This table holds the calculated bulk modulus and effective hole mass of 10 crystals that contain tin. The calculations were done in CP2K at the LDA level.

```
crystal,bulk modulus (GPa),hole mass (mₑ)
SnC7 (P-43m),302.98,0.36
Si3SnC4 (P-43m),205.13,0.58
Si5Sn (Imm2),85.31,0.20
SiSn (wurtzite),66.19,0.13
Sn2Se3S (P3m1),38.64,0.53
Sn3Se4S2 (Cm),38.61,0.56
SiSnS4 (P-4m2),37.86,1.10
CsSnAs (P6_3mc),31.05,0.21
RbSnAs (P6_3mc),30.98,0.22
Cs2HgSnTe4 (I-42m),20.91,0.46
```

The largest effective hole mass in the table belongs to SiSnS4, with 1.10 mₑ, and the smallest to SiSn, with 0.13 mₑ. The bulk modulus does not follow the effective hole mass in any clear way in this set. The 3 crystals that contain sulfur have a mean effective hole mass of 0.73 mₑ, while the others average 0.31 mₑ.